Calculations with PBE+D3(BJ), performed in the unnamed code, provide the lattice parameter b and band gap of the 6 crystals of space group P2_1/m gathered in the following table. Unlike the other columns, the mean atomic mass is fixed by the formula and needs no calculation.

\begin{tabular}{lrrr}
\hline
crystal & b (Å) & band gap (eV) & mean atomic mass (u) \\
\hline
V2O5 & 3.55 & 1.516 & 26 \\
Nb2O5 & 3.81 & 2.733 & 38 \\
Ta2O5 & 3.81 & 2.999 & 63 \\
ZrSe3 & 3.72 & 0.000 & 82 \\
MoTeSe & 3.28 & 0.000 & 101 \\
WMoTe4 & 3.48 & 0.000 & 132 \\
\hline
\end{tabular}

Averaged over the 3 crystals that contain oxygen, the lattice parameter b is 3.72 Å, while the remaining crystals average 3.49 Å. In most cases, a crystal with a larger lattice parameter b than another also has a larger band gap. Among the departures from this tendency is ZrSe3. Its lattice parameter b of 3.72 Å exceeds the 3.55 Å of V2O5, whereas its band gap (0.000 eV) is smaller than the 1.516 eV found for V2O5.